Drude plasma energy, density, product of resistivity and mean free path and mean nearest-neighbour distance of crystals of space group P4/mmm

The Drude plasma energy, density, product of resistivity and mean free path and mean nearest-neighbour distance given here for 14 crystals of space group P4/mmm come from PBEsol calculations in VASP 6.6.1.

| crystal | Drude plasma energy (eV) | density (g/cm³) | resistivity × mean free path (×10⁻¹⁶ Ω m²) | mean nearest-neighbour distance (Å) |
|---|---|---|---|---|
| Co2NiPd | 6.54 | 10.174 | 5.864 | 2.477 |
| NbVMo2 | 8.09 | 9.168 | 6.136 | 2.703 |
| HfTaCN | 8.01 | 14.335 | 7.332 | 2.229 |
| TaNbRu2 | 5.78 | 12.691 | 7.595 | 2.698 |
| AgBi | 7.92 | 11.273 | 9.754 | 3.155 |
| In4NiCu | 7.44 | 8.157 | 9.914 | 2.664 |
| Co2SiGe | 5.06 | 8.092 | 10.060 | 2.442 |
| In4NiAu | 7.08 | 9.371 | 10.714 | 2.691 |
| La2Y2O | 4.19 | 6.362 | 11.776 | 2.645 |
| Ta3Ru2W | 3.95 | 16.209 | 12.970 | 2.722 |
| ZrTaSi2 | 4.32 | 7.706 | 13.202 | 2.598 |
| Al3Co2Ru | 4.27 | 6.938 | 14.682 | 2.484 |
| TiWGe4 | 4.53 | 9.507 | 14.771 | 2.707 |
| Y3Zn2Pd | 3.61 | 6.519 | 15.853 | 3.012 |

Where the Drude plasma energy is higher, the product of resistivity and mean free path is mostly smaller. The tendency fails for AgBi compared with Co2NiPd: Drude plasma energy 7.92 eV against 6.54 eV, yet product of resistivity and mean free path 9.754 ×10⁻¹⁶ Ω m² against 5.864 ×10⁻¹⁶ Ω m², so its product of resistivity and mean free path is larger despite its higher Drude plasma energy. The same reversal holds for TiWGe4 relative to La2Y2O: a higher Drude plasma energy (4.53 eV against 4.19 eV) together with a larger product of resistivity and mean free path (14.771 ×10⁻¹⁶ Ω m² against 11.776 ×10⁻¹⁶ Ω m²). Y3Zn2Pd has the largest product of resistivity and mean free path in the table (15.853 ×10⁻¹⁶ Ω m²), Co2NiPd the smallest product of resistivity and mean free path (5.864 ×10⁻¹⁶ Ω m²).